Table of volume per atom, density and formation energy: crystals of space group C2/m

Listed here are the volume per atom, density and formation energy of 10 crystals of space group C2/m, as obtained from PBE calculations run in VASP.

```
crystal        volume per atom (Å³)  density (g/cm³)  formation energy (eV/atom)
AlCuIr                         13.6           11.537                       −0.37
In3Au5O4                       20.0            9.621                       −0.20
Zr4Hf2C3N3                     12.5            8.889                       −1.40
NbCr3C4                         9.4            6.539                       −0.04
ZrHfNb2O8                      12.5            6.464                       −2.95
Ba3In2Sb4                      37.7            5.521                       −0.73
Ti4CN3                          9.7            5.236                       −1.55
Cr2PbAs2H2O10                  11.8            5.151                       −1.43
Sc5ZrN6                        11.6            4.768                       −1.93
Y2Sc9GaN12                     12.0            4.735                       −1.67
```

- As a rule, the formation energy is higher where the density is higher, though the rule is not strict.
- The tendency does not hold for ZrHfNb2O8 and Cr2PbAs2H2O10. With 6.464 g/cm³ against 5.151 g/cm³, ZrHfNb2O8 has the higher density, but with −2.95 eV/atom against −1.43 eV/atom, its formation energy is lower.
- Another such case is AlCuIr compared with NbCr3C4. The density of AlCuIr, 11.537 g/cm³, is higher than the 6.539 g/cm³ found for NbCr3C4, yet the formation energy of AlCuIr (−0.37 eV/atom) is lower than that of NbCr3C4 (−0.04 eV/atom).